In a series of UPET 0.3.1 calculations with PET-OMat-S, the volume per atom, Poisson's ratio and longitudinal speed of sound were determined for 9 crystals of space group P1, and the table summarizes the outcome.

```
crystal        volume per atom (Å³)  Poisson's ratio  longitudinal speed of sound (km/s)
ScAgTeS                       28.90             0.40                                3.33
ZnCuAgSnSe4                   25.49             0.33                                3.72
MgZnCd2Te3S                   31.18             0.32                                3.56
CuAg2HgAs2S6                  22.40             0.31                                3.18
Ta3Nb3P4N2                    14.48             0.29                                6.25
ZnCdSn2As2P2                  26.24             0.27                                4.29
Mg3Si2Ge2SnN8                 12.16             0.26                                7.51
MgZnSiGeN4                    11.29             0.25                                8.12
Ga6As3PN2                     18.42             0.24                                5.43
```

Crystals with a higher longitudinal speed of sound tend to have a lower Poisson's ratio, although the trend is not strict. One pair that departs from this trend is ZnCuAgSnSe4 and CuAg2HgAs2S6. Although the longitudinal speed of sound of ZnCuAgSnSe4 is higher (3.72 km/s compared with 3.18 km/s), its Poisson's ratio of 0.33 is higher than the 0.31 found for CuAg2HgAs2S6. Another exception is found when Mg3Si2Ge2SnN8 is compared with Ga6As3PN2. With 7.51 km/s against 5.43 km/s, Mg3Si2Ge2SnN8 has the higher longitudinal speed of sound of the two, yet its Poisson's ratio is higher, namely 0.26 as opposed to 0.24 for Ga6As3PN2. The Poisson's ratio spans a range from 0.24 for Ga6As3PN2 up to 0.40 for ScAgTeS.